Band gap and net spin moment per atom of films that contain cobalt

The band gap and net spin moment per atom of 6 films that contain cobalt are shown below. They were computed with GPAW at the PBE+U level. The crystal structures had been relaxed with PBEsol before these calculations.

```
crystal,crystal structure,film,band gap (eV),net moment per atom (μB)
FeCoSnO3(001),–,"13 Å, Sn at the surface",0.000,1.2
CoO(001),rock salt,12.5 Å,0.000,1.5
MnCoF4(100),–,"10 Å, F at the surface",1.559,1.3
Mn3Co3Br2F10(100),–,"10 Å, Br at the surface",0.507,1.3
Mn3Co3Cl2F10(100),–,"10 Å, Cl at the surface",1.357,1.3
Mn3Co3H2F10(100),–,"10 Å, H at the surface",0.445,1.3
```

In this table, the net spin moment per atom and the band gap show no clear relation.